**Calculated band gaps for crystals of space group Cm that contain tellurium**

I ran PBE calculations in GPAW for 11 crystals of space group Cm that contain tellurium. The table gives their band gaps. Before these calculations, the structures were relaxed with PBEsol. The mean atomic mass column comes straight from the formula, not from any calculation.

| crystal | band gap (eV) | mean atomic mass (u) |
|---|---|---|
| MgZnTe2 | 1.619 | 86.22 |
| Cd6Te4SeS | 0.619 | 107.99 |
| Ge2Sb2Te5 | 0.000 | 114.09 |
| Cd6Te2Se3S | 0.560 | 99.89 |
| ZnHg3Te4 | 0.000 | 147.19 |
| Zn4Be2TeSe3S2 | 1.474 | 59.01 |
| GeSnBi2Te5 | 0.000 | 138.59 |
| Ge2Sb2Te3Se2 | 0.000 | 103.28 |
| Bi2Sb2Te3S3 | 0.569 | 114.05 |
| GeSn3Te2Se2 | 0.000 | 105.24 |
| Zn3Sn2Te4Se | 0.206 | 102.29 |

Band gap and mean atomic mass mostly move in opposite directions. Where the band gap is larger, the mean atomic mass is usually lower. Against this, Cd6Te4SeS has a larger band gap than Zn3Sn2Te4Se (0.619 eV against 0.206 eV). Its mean atomic mass, 107.99 u, is higher than that of Zn3Sn2Te4Se, 102.29 u. The mean band gap is 0.000 eV for the 4 crystals that contain germanium. It is 0.721 eV for all others.

These results do not tell us which of the crystals can be made. Some have never been made and exist only on paper.